### Table of bulk modulus, lattice parameter a and density for crystals of the Cu3Au type

We calculated bulk modulus, lattice parameter a and density for 17 crystals of the Cu3Au type. The method was PET-OMat-S. The program was UPET 0.3.1. The results are listed below.

\begin{tabular}{lrrr}
\hline
crystal & bulk modulus (GPa) & a (Å) & density (g/cm³) \\
\hline
FeNi3 & 161.2 & 3.531 & 8.75 \\
Fe3Ge & 147.7 & 3.633 & 8.31 \\
Cu3Pd & 154.7 & 3.710 & 9.66 \\
NiRu3 & 268.7 & 3.745 & 11.45 \\
RhRu3 & 284.2 & 3.811 & 12.18 \\
CuIr3 & 256.4 & 3.836 & 18.84 \\
FePd3 & 145.2 & 3.888 & 10.60 \\
CuPt3 & 216.4 & 3.891 & 18.29 \\
FePt3 & 204.6 & 3.907 & 17.85 \\
TaIr3 & 307.7 & 3.924 & 20.82 \\
Pd3Ge & 169.4 & 3.931 & 10.71 \\
TaPd3 & 198.2 & 3.974 & 13.23 \\
CuAg3 & 95.4 & 4.031 & 9.81 \\
FeAu3 & 131.3 & 4.069 & 15.94 \\
ScGa3 & 72.3 & 4.124 & 6.02 \\
LaGa3 & 59.9 & 4.478 & 6.44 \\
Mg3Sc & 40.9 & 4.512 & 2.13 \\
\hline
\end{tabular}

Crystals with a higher bulk modulus mostly have a higher density as well. FeNi3 and FeAu3 are one exception to this. The bulk modulus of FeNi3 is higher (161.2 GPa against 131.3 GPa). Its density is lower (8.75 g/cm³ against 15.94 g/cm³).